**Density, net spin moment per atom and mean nearest-neighbour distance computed for crystals that contain iron**

Listed below are 10 crystals that contain iron with their density, net spin moment per atom and mean nearest-neighbour distance, as calculated with PBEsol in Quantum ESPRESSO 7.5.

| crystal | density (g/cm³) | net moment per atom (μB) | mean nearest-neighbour distance (Å) |
|---|---|---|---|
| KFeF3 (P4/mmm) | 3.7 | 0.00 | 2.20 |
| CaFeH3 (cubic perovskite) | 4.0 | 0.21 | 1.87 |
| ZnCr4FeS8 (F-43m) | 4.1 | 1.13 | 2.31 |
| Cr4FeNiS8 (F-43m) | 4.3 | 0.89 | 2.21 |
| Fe2B (I4/mcm) | 7.8 | 1.16 | 2.12 |
| Mn3Fe5 (Cmm2) | 8.6 | 1.63 | 2.39 |
| FeCo (Cmme) | 8.7 | 2.14 | 2.41 |
| Mn2FeNi9 (Cmmm) | 8.9 | 1.22 | 2.46 |
| Fe3Pd (Cu3Au type) | 9.2 | 2.11 | 2.60 |
| FePt (CsCl type) | 15.3 | 1.71 | 2.61 |

FeCo showed the largest net spin moment per atom in the table (2.14 μB), while the smallest net spin moment per atom, 0.00 μB, was found for KFeF3. The crystals with the larger net spin moment per atom generally also had the higher density. Not every crystal followed this tendency. FeCo, with a net spin moment per atom of 2.14 μB, had a larger net spin moment per atom than FePt (1.71 μB), yet its density of 8.7 g/cm³ was lower than the 15.3 g/cm³ of FePt.